**Calculated defect formation energy, maximum shift of a host atom and density of states near the Fermi level of boron interstitials**

We calculate defect formation energy, maximum shift of a host atom and density of states near the Fermi level for 9 boron interstitials with r2SCAN, using VASP, and list them below.

| crystal | crystal structure | defect | defect formation energy (eV) | max. shift of a host atom (Å) | DOS within 0.4 eV of the Fermi level (states/eV per atom) |
|---|---|---|---|---|---|
| TiMoN2 | P-3m1 | B interstitial, cell of 37 atoms | 2.36 | 0.1 | 0.30 |
| Ti | fcc | B interstitial, cell of 28 atoms | -0.76 | 0.1 | 1.41 |
| HfC | rock salt | B interstitial, cell of 33 atoms | 2.93 | 0.2 | 0.17 |
| OsO2 | rutile | B interstitial, cell of 25 atoms | 0.85 | 0.4 | 0.39 |
| W | bcc | B interstitial, cell of 33 atoms | 2.39 | 0.4 | 0.44 |
| MgCuSn | half-Heusler | B interstitial, cell of 25 atoms | 2.96 | 0.5 | 0.28 |
| Zr2HfTiN4 | R3m | B interstitial, cell of 33 atoms | 4.85 | 0.5 | 0.33 |
| HfB2 | P6/mmm | B interstitial, cell of 25 atoms | 8.67 | 0.7 | 0.14 |
| ZrB2 | P6/mmm | B interstitial, cell of 25 atoms | 6.32 | 0.7 | 0.15 |

At the top in density of states near the Fermi level stands the B interstitial in Ti with 1.41 states/eV per atom, at the bottom the B interstitial in HfB2 with 0.14 states/eV per atom. As a rule, where the density of states near the Fermi level is higher, the defect formation energy is lower. Not every pair follows the rule. The density of states near the Fermi level of the B interstitial in Zr2HfTiN4 is higher than that of the B interstitial in HfC, 0.33 states/eV per atom against 0.17 states/eV per atom, yet its defect formation energy, 4.85 eV, is higher than that of the B interstitial in HfC, 2.93 eV. The mean density of states near the Fermi level is 0.68 states/eV per atom for the 3 crystals that contain titanium and 0.26 states/eV per atom for all others.